Values of defect formation energy, maximum shift of a host atom and outward shift of the neighbours calculated for aluminium vacancies

The table lists the calculated defect formation energy, maximum shift of a host atom and outward shift of the neighbours of 16 aluminium vacancies. All values were obtained with PET-OMAD-S in UPET.

```
crystal	crystal structure	defect	defect formation energy (eV)	max. shift of a host atom (Å)	mean outward shift of neighbours (Å)
Al4CuPt3	R3	Al vacancy (next to 2 Cu and 5 Pt), cell of 31 atoms	1.855	0.15	0.00
HfAl3	I4/mmm	Al vacancy (site 2 of 3), cell of 31 atoms	1.036	0.06	-0.03
Al9CuAgIr	P4mm	Al vacancy (next to 8 Al and 4 Ir), cell of 23 atoms	0.357	0.15	-0.09
Nb6AlIn	Pm-3	Al vacancy, cell of 31 atoms	3.675	0.02	0.00
Al2PN	R-3m	Al vacancy, cell of 27 atoms	-0.855	0.75	-0.06
Al2Pt	antifluorite	Al vacancy, cell of 23 atoms	1.347	0.05	0.05
Ta2NbAl9	C2/m	Al vacancy (site 2 of 4), cell of 23 atoms	2.187	0.11	-0.04
TaNbAl6	C2/m	Al vacancy (next to 8 Al, 2 Nb and 2 Ta), cell of 23 atoms	1.984	0.05	-0.02
Ti2NbAl9	C2/m	Al vacancy (site 2 of 4), cell of 23 atoms	2.406	0.11	-0.03
Al11Ga	Amm2	Al vacancy (site 7 of 8), cell of 35 atoms	0.622	0.06	-0.04
Al4Cu	Immm	Al vacancy (next to 8 Al and 4 Cu), cell of 34 atoms	0.486	0.57	-0.06
Al3SbAs2	P3m1	Al vacancy (next to 4 As), cell of 23 atoms	3.397	0.33	-0.20
TiTaAl6	Cmmm	Al vacancy (site 3 of 3), cell of 31 atoms	1.999	0.04	-0.02
Al4Ga2As5P	P3m1	Al vacancy (site 4 of 4), cell of 35 atoms	3.882	0.24	-0.22
AlBSbAs	P1	Al vacancy (site 3 of 4), cell of 47 atoms	1.764	0.62	-0.33
Al13Os4	C2/m	Al vacancy (site 2 of 7), cell of 33 atoms	0.204	1.01	-0.16
```

The maximum shift of a host atom ranges from 0.02 Å for the Al vacancy in Nb6AlIn to 1.01 Å for the Al vacancy in Al13Os4. Where the outward shift of the neighbours is larger, the maximum shift of a host atom is mostly smaller.

Counter to this tendency, the maximum shift of a host atom of the Al vacancy in Al4CuPt3 (0.15 Å) is larger than that of the Al vacancy in HfAl3 (0.06 Å), even though the outward shift of the neighbours of the Al vacancy in Al4CuPt3 is larger (0.00 Å vs -0.03 Å). The tendency is also not followed by the Al vacancy in Al2PN and the Al vacancy in Al4Ga2As5P. A larger outward shift of the neighbours is computed for the Al vacancy in Al2PN (-0.06 Å) than for the Al vacancy in Al4Ga2As5P (-0.22 Å), whereas the maximum shift of a host atom of the Al vacancy in Al2PN, 0.75 Å, is larger than that of the Al vacancy in Al4Ga2As5P, 0.24 Å. Neutral defects were assumed throughout. The energies correspond to atoms being exchanged with the pure elements.